The following table contains the bulk modulus, lattice parameter a, shear modulus and transverse speed of sound of 7 crystals with the rock-salt structure that contain oxygen. All values are calculated, using PET-OMAD-S in UPET.

| crystal | bulk modulus (GPa) | a (Å) | shear modulus (GPa) | transverse speed of sound (km/s) |
|---|---|---|---|---|
| PbO | 84.9 | 5.184 | 39.38 | 1.92 |
| CdO | 138.4 | 4.698 | 48.96 | 2.44 |
| BaO | 72.6 | 5.510 | 38.11 | 2.50 |
| ZnO | 171.8 | 4.267 | 71.32 | 3.20 |
| SrO | 88.3 | 5.124 | 55.85 | 3.30 |
| CaO | 109.9 | 4.766 | 76.16 | 4.71 |
| MgO | 163.5 | 4.218 | 126.81 | 5.96 |

In most cases, a crystal with a higher bulk modulus has a smaller lattice parameter a. The tendency does not hold for ZnO and MgO. Although the bulk modulus of ZnO is higher (171.8 GPa, compared with 163.5 GPa), its lattice parameter a of 4.267 Å is larger than the 4.218 Å of MgO.